C-axis product of resistivity and mean free path, basal-plane Drude plasma energy and formation energy: crystals that contain tungsten

We calculated the c-axis product of resistivity and mean free path, basal-plane Drude plasma energy and formation energy of 7 crystals that contain tungsten with PBEsol, using GPAW. The table collects the results. Mean atomic mass comes straight from the formula, not from the calculations.

```json
[
  {"crystal": "NbWC", "structure": "P3m1", "mean atomic mass (u)": 96.3, "c-axis product of resistivity and mean free path (×10⁻¹⁶ Ω m²)": 9.42, "basal-plane Drude plasma energy (eV)": 5.462, "formation energy (eV/atom)": -0.364},
  {"crystal": "TiWSi2Ge2", "structure": "P4mm", "mean atomic mass (u)": 72.2, "c-axis product of resistivity and mean free path (×10⁻¹⁶ Ω m²)": 20.03, "basal-plane Drude plasma energy (eV)": 4.820, "formation energy (eV/atom)": -0.334},
  {"crystal": "WN", "structure": "WC type", "mean atomic mass (u)": 98.9, "c-axis product of resistivity and mean free path (×10⁻¹⁶ Ω m²)": 4.81, "basal-plane Drude plasma energy (eV)": 8.297, "formation energy (eV/atom)": -0.290},
  {"crystal": "WMoGe4", "structure": "P4/mmm", "mean atomic mass (u)": 95.1, "c-axis product of resistivity and mean free path (×10⁻¹⁶ Ω m²)": 21.39, "basal-plane Drude plasma energy (eV)": 2.534, "formation energy (eV/atom)": -0.153},
  {"crystal": "TaWMo", "structure": "I4mm", "mean atomic mass (u)": 153.6, "c-axis product of resistivity and mean free path (×10⁻¹⁶ Ω m²)": 10.59, "basal-plane Drude plasma energy (eV)": 7.185, "formation energy (eV/atom)": -0.147},
  {"crystal": "AlWMo", "structure": "I4mm", "mean atomic mass (u)": 102.3, "c-axis product of resistivity and mean free path (×10⁻¹⁶ Ω m²)": 6.92, "basal-plane Drude plasma energy (eV)": 4.355, "formation energy (eV/atom)": -0.063},
  {"crystal": "WSiGe2", "structure": "P-4m2", "mean atomic mass (u)": 89.3, "c-axis product of resistivity and mean free path (×10⁻¹⁶ Ω m²)": 13.73, "basal-plane Drude plasma energy (eV)": 3.862, "formation energy (eV/atom)": 0.954}
]
```

Crystals with a higher basal-plane Drude plasma energy mostly have a smaller c-axis product of resistivity and mean free path. TaWMo and AlWMo go against this. TaWMo has the higher basal-plane Drude plasma energy, 7.185 eV to 4.355 eV, while its c-axis product of resistivity and mean free path of 10.59 ×10⁻¹⁶ Ω m² is larger than the 6.92 ×10⁻¹⁶ Ω m² of AlWMo. If we group by whether the crystals contain germanium, the 3 that do average 3.739 eV in basal-plane Drude plasma energy, and the others 6.325 eV.